**Calculated volume per atom, shear modulus and density of crystals of space group Fmmm**

Calculations with PET-OMat-S in UPET 0.3.1 yield the volume per atom, shear modulus and density of 11 crystals of space group Fmmm, which the table collects.

\begin{tabular}{lrrr}
\hline
crystal & volume per atom (Å³) & shear modulus (GPa) & density (g/cm³) \\
\hline
Ti6TaNbSi8 & 15.1 & 53 & 5.418 \\
Co7Pd & 11.5 & 85 & 9.363 \\
CoRuB & 10.1 & 74 & 9.339 \\
HfNbC2 & 11.9 & 174 & 10.281 \\
Fe3Co2 & 11.4 & 85 & 8.289 \\
Fe2Ru & 12.7 & 71 & 9.237 \\
TaNb2 & 18.3 & 14 & 11.097 \\
Al5GaIn2 & 19.8 & 10 & 4.553 \\
Mn2Al3InCo2 & 13.2 & 62 & 6.658 \\
Al2Ni3Pt3 & 13.3 & 84 & 12.765 \\
Co7Ir & 11.4 & 94 & 10.997 \\
\hline
\end{tabular}

No crystal here exceeds HfNbC2 in shear modulus, and none falls below Al5GaIn2. Crystals with a higher shear modulus tend to have a smaller volume per atom, though not without exception. HfNbC2 and CoRuB go against this tendency: HfNbC2 has the higher shear modulus of the two (174 GPa against 74 GPa), yet its volume per atom, 11.9 Å³, is larger than that of CoRuB, 10.1 Å³. The comparison of Al2Ni3Pt3 with Fe2Ru gives one more exception. The shear modulus is higher for Al2Ni3Pt3 (84 GPa) than for Fe2Ru (71 GPa), whereas Al2Ni3Pt3's volume per atom of 13.3 Å³ is larger than the 12.7 Å³ found for Fe2Ru.